Results for crystals that contain niobium: electron–phonon coupling constant, electron mean free path at 300 K, volume per atom and phonon-limited resistivity at 300 K

For 6 crystals that contain niobium, the electron–phonon coupling constant, electron mean free path at 300 K, volume per atom and phonon-limited resistivity at 300 K were calculated with r2SCAN using the unnamed plane-wave code, and the results are given below.

```
crystal,structure,electron–phonon coupling λ,electron mean free path at 300 K (nm),volume per atom (Å³),resistivity from phonons at 300 K (μΩ cm)
NbMo3,Immm,0.3,18.10,16.15,5
BaNaNb2O6,P4/mmm,0.2,13.64,13.09,17
NbW2Si6,Fmmm,0.2,12.40,13.78,17
Nb3VN4,Pmm2,0.2,11.90,10.16,23
Nb2Al3Ir,P6_3/mmc,0.4,4.70,15.45,47
Nb3Mo,Cmcm,0.8,4.57,17.30,15
```

A tendency is seen for the electron–phonon coupling constant to be larger where the volume per atom is larger. Against this tendency, the electron–phonon coupling constant of NbMo3 (0.3) is smaller than that of Nb2Al3Ir (0.4), even though the volume per atom of NbMo3 (16.15 Å³) is larger than that of Nb2Al3Ir (15.45 Å³). The largest volume per atom in the table is found for Nb3Mo (17.30 Å³), the smallest for Nb3VN4 (10.16 Å³).